Listed below are the minimum optical phonon frequency, maximum zone-centre phonon frequency without LO shift and band gap of 6 crystals of space group P3m1 that contain fluorine. All values were calculated with PBEsol in Quantum ESPRESSO.

```
crystal,min. optical phonon at Γ (cm⁻¹),"max. phonon at Γ, no LO shift (cm⁻¹)",band gap (eV)
ZnCdNF,54,484,0.0
MgCdNF,64,561,0.0
CsRbTiF6,45,580,5.0
CsRbSnF6,46,538,5.5
CsHfTlF6,21,575,5.9
CsKHfF6,-40,578,7.2
```

As a tendency, a smaller band gap is found together with a higher minimum optical phonon frequency. One exception is CsRbSnF6, whose minimum optical phonon frequency (46 cm⁻¹) is higher than that of CsRbTiF6 (45 cm⁻¹) while its band gap (5.5 eV) is larger than that of CsRbTiF6 (5.0 eV). Phonon frequencies below zero in this table are imaginary frequencies. They indicate that the structure is not stable in this form.